Worked example: formation energy, volume per atom and density for crystals of space group Cm that contain phosphorus

The formation energy, volume per atom and density of 13 crystals of space group Cm that contain phosphorus are given below. These values come from calculations with PBE in VASP. The mean atomic masses require no calculation. They are taken from the formulas.

| crystal | formation energy (eV/atom) | mean atomic mass (u) | volume per atom (Å³) | density (g/cm³) |
|---|---|---|---|---|
| Hf5P3CN | -1.1528 | 101.1 | 15.86 | 10.59 |
| Al3In3Sb4P2 | -0.1373 | 81.2 | 29.66 | 4.55 |
| TaNb3AsP3 | -0.9183 | 78.4 | 16.37 | 7.95 |
| Ga4Sb2AsP | -0.2343 | 78.5 | 26.07 | 5.00 |
| AlGa5P2N4 | -0.3705 | 41.1 | 14.26 | 4.79 |
| Al2Ga3SbAs3P | -0.3396 | 64.1 | 24.27 | 4.38 |
| Al3Ga3P5N | -0.4542 | 38.2 | 19.12 | 3.32 |
| AlIn3Sb2P2 | -0.1832 | 84.6 | 29.56 | 4.75 |
| AlGa3SbAs2P | -0.3081 | 67.3 | 24.45 | 4.57 |
| Al4Ga4P7N | -0.4683 | 38.6 | 19.55 | 3.28 |
| Ga2In2SbP3 | -0.2132 | 73.0 | 25.62 | 4.73 |
| Al4GaIn3As2P6 | -0.4095 | 53.6 | 23.47 | 3.79 |
| Ga6In2SbAsP6 | -0.2879 | 64.4 | 23.63 | 4.53 |

Look at the column for the formation energy. Its largest entry, -0.1373 eV/atom, is that of Al3In3Sb4P2. Its smallest entry, -1.1528 eV/atom, is that of Hf5P3CN. Next we compare the volume per atom with the formation energy. Crystals with a larger volume per atom mostly have a higher formation energy as well. An exception to the trend: Al4Ga4P7N has a larger volume per atom than AlGa5P2N4 (19.55 Å³ against 14.26 Å³), but a lower formation energy (-0.4683 eV/atom against -0.3705 eV/atom). Some crystals here contain antimony, namely 7 of them. Their formation energy averages -0.2434 eV/atom. The rest average -0.6289 eV/atom. The volumes here come from PBE, which usually makes them slightly larger than measured. The densities are then slightly too low.